## Results for crystals of space group I-4: band gaps

We calculate the band gaps of 12 crystals of space group I-4 with PBEsol in GPAW 26.7.0, and the table below gives the results. All structures have already been relaxed with r2SCAN, and we use them as they are. Unlike the other columns, the mean atomic mass follows directly from the formula.

| crystal | band gap (eV) | mean atomic mass (u) |
|---|---|---|
| CuAg2AsSe4 | 0.0 | 83.8 |
| GaInCu2Se4 | 0.0 | 78.4 |
| In2CuAuS4 | 0.0 | 77.3 |
| Ga2CuAuS4 | 0.3 | 66.0 |
| MgCdSn2P4 | 0.8 | 62.3 |
| BeAg2SnS4 | 0.9 | 59.0 |
| MoSnS4 | 0.2 | 57.1 |
| Al2CuAuS4 | 1.1 | 55.3 |
| TiSnS4 | 0.9 | 49.1 |
| LiPbBO4 | 1.5 | 41.3 |
| YScGa2N4 | 2.5 | 41.2 |
| Na2BeSnS4 | 2.3 | 37.7 |

In most cases, a larger band gap goes with a lower mean atomic mass. MgCdSn2P4 and MoSnS4 go against this tendency: MgCdSn2P4 has the larger band gap (0.8 eV against 0.2 eV), yet its mean atomic mass is higher, 62.3 u against 57.1 u. For the remaining crystals the mean band gap is 1.3 eV, while for the 5 that contain copper it is 0.3 eV. Going down the group in the series Al2CuAuS4 1.1 eV, Ga2CuAuS4 0.3 eV, In2CuAuS4 0.0 eV, the band gap decreases at every step.

Band gaps from PBEsol are usually smaller than measured ones. These calculations leave open whether every crystal here can be made. Some of them exist only on paper.